**Table of work function, surface energy and mean nearest-neighbour distance, films with (100) faces**

Calculated values of work function, surface energy and mean nearest-neighbour distance follow for 14 films with (100) faces. Method: PBE. Program: VASP.

```
crystal,crystal structure,film,work function (eV),surface energy (J/m²),mean nearest-neighbour distance (Å)
NbMoAs4(100),C2/m,12.6 Å,4.700,0.203,2.712
Au3Pd(100),C2/m,4.7 Å,5.378,0.921,2.845
NiCu2Sn(100),Ama2,8.6 Å,4.563,0.984,2.589
ZnAl4Pd(100),I422,12.4 Å,4.266,1.033,2.567
Al5Ni(100),Cmmm,5.9 Å,4.482,1.075,2.657
PrAg2Si2(100),I4/mmm,4.2 Å,3.773,1.152,2.571
TiPdSi2(100),Pmn2_1,3.9 Å,4.461,1.229,2.484
HfNiSi2(100),Pmn2_1,7.7 Å,4.137,1.344,2.432
Co3Ag(100),I4/mmm,3.7 Å,4.455,1.389,2.455
TiTaSi2(100),Immm,5.4 Å,4.149,2.008,2.580
Ni5Pd(100),C2/m,6.2 Å,4.981,2.010,2.504
FeNi(100),C2/m,16.4 Å,4.878,2.032,2.458
YNi2B2C(100),I4/mmm,3.5 Å,4.288,2.062,1.809
TaNbCN(100),Imm2,7.5 Å,4.193,2.700,2.142
```

In most cases, a larger mean nearest-neighbour distance goes with a lower surface energy. TiTaSi2(100) and TiPdSi2(100) go against this. TiTaSi2(100) has the larger mean nearest-neighbour distance (2.580 Å against 2.484 Å), yet its surface energy is higher: 2.008 J/m² against 1.229 J/m².